This record gives calculated electron affinity, surface energy and mean nearest-neighbour distance for 15 films that contain oxygen. The calculations were run in the unnamed code with r2SCAN.

| crystal | crystal structure | film | electron affinity (eV) | surface energy (J/m²) | mean nearest-neighbour distance (Å) |
|---|---|---|---|---|---|
| Li2ScInO4(100) | I-4m2 | 10.6 Å | 2.3 | 0.96 | 2.11 |
| In2CO(11-20) | P3m1 | 3.7 Å | 4.7 | 0.89 | 2.09 |
| ZrO2(100) | P4_2/nmc | 5.4 Å | 1.9 | 1.87 | 2.06 |
| Y2Hf2O7(010) | C2/m | 4.7 Å | 1.6 | 1.43 | 2.00 |
| Ag2O3(010) | Fdd2 | 12.9 Å | 6.4 | 1.25 | 1.97 |
| InGaZnO4(11-20) | R3m | 8.2 Å | 4.3 | 1.25 | 1.94 |
| Li2TaSbO6(11-20) | R-3 | 10.4 Å | 4.4 | 1.51 | 1.92 |
| TaCrO4(110) | I4_1md | 7.0 Å | 5.1 | 1.47 | 1.90 |
| IrO2(110) | I4_1/amd | 5.5 Å | 5.5 | 1.71 | 1.86 |
| GaCuO2(11-20) | R-3m | 4.5 Å | 3.9 | 1.26 | 1.84 |
| Zn2SiO4(010) | Pbam | 9.4 Å | 3.2 | 1.11 | 1.83 |
| AlGaO3(100) | C2/m | 6.0 Å | 3.5 | 0.59 | 1.80 |
| CoAs2O6(10-11) | P-31m | 6.1 Å | 5.2 | 1.04 | 1.80 |
| V2Mn2O7(010) | C2/m | 4.3 Å | 4.0 | 0.83 | 1.77 |
| CaO2(010) | C2/c | 5.3 Å | 1.1 | 1.51 | 1.75 |

Li2ScInO4(100) came out with the largest mean nearest-neighbour distance, 2.11 Å. At the other end, CaO2(010) gave 1.75 Å. Across these crystals, the mean nearest-neighbour distance gave no useful indication of the surface energy.